### The degree of spin polarisation near the Fermi level and mean nearest-neighbour distance of crystals that contain cobalt

The degree of spin polarisation near the Fermi level and mean nearest-neighbour distance of 6 crystals that contain cobalt are given in the table below. None of these values is measured: each was calculated with PBE in Quantum ESPRESSO 7.5.

```
crystal           degree of spin polarisation (%)  mean nearest-neighbour distance (Å)
MnCoNiPt (Pmmm)                             20.78                               2.6146
CoAg (R-3m)                                 72.46                               2.7133
CaCoO2 (P4/mmm)                             76.41                               2.0526
FeCo (CsCl type)                            56.21                               2.4642
CoAg (Cmmm)                                 75.50                               2.6641
CoAg (CsCl type)                            73.95                               2.6593
```

The degree of spin polarisation near the Fermi level ranges from 20.78 % for MnCoNiPt up to 76.41 % for CaCoO2. Knowing the mean nearest-neighbour distance of a crystal in this table does not say much about its degree of spin polarisation near the Fermi level.